Collected here are 12 crystals that contain nitrogen together with their density of states near the Fermi level and volume per atom, as calculated in VASP 6.6.1 with PBEsol.

| crystal | DOS within 0.2 eV of the Fermi level (states/eV per atom) | volume per atom (Å³) |
|---|---|---|
| Ti4CN3 (P-3m1) | 0.27 | 9.6 |
| Hf2NbN3 (Immm) | 0.31 | 11.1 |
| Hf2CN (Pnnm) | 0.32 | 11.8 |
| LaInN2 (P4/mmm) | 0.34 | 15.7 |
| Hf2MoC2N (I4mm) | 0.35 | 11.2 |
| HfGeN2 (P4/mmm) | 0.36 | 11.5 |
| MnAg2N2 (P-3m1) | 0.38 | 11.5 |
| Ti4MoN5 (R-3m) | 0.42 | 9.4 |
| VW3CN3 (Cm) | 0.42 | 10.9 |
| ZrMoCN (P4/mmm) | 0.46 | 11.0 |
| Hf2TaN3 (Cm) | 0.52 | 11.3 |
| W2N (rutile) | 0.62 | 12.4 |

Sorting the crystals by volume per atom leaves their density of states near the Fermi level without any recognisable pattern. The comparison of Hf2MoC2N with Hf2TaN3 shows that a similar volume per atom (11.2 Å³ and 11.3 Å³) does not imply a similar density of states near the Fermi level (0.35 states/eV per atom and 0.52 states/eV per atom). Of the crystals in the table, W2N has the highest density of states near the Fermi level, at 0.62 states/eV per atom, while Ti4CN3 has the lowest, at 0.27 states/eV per atom.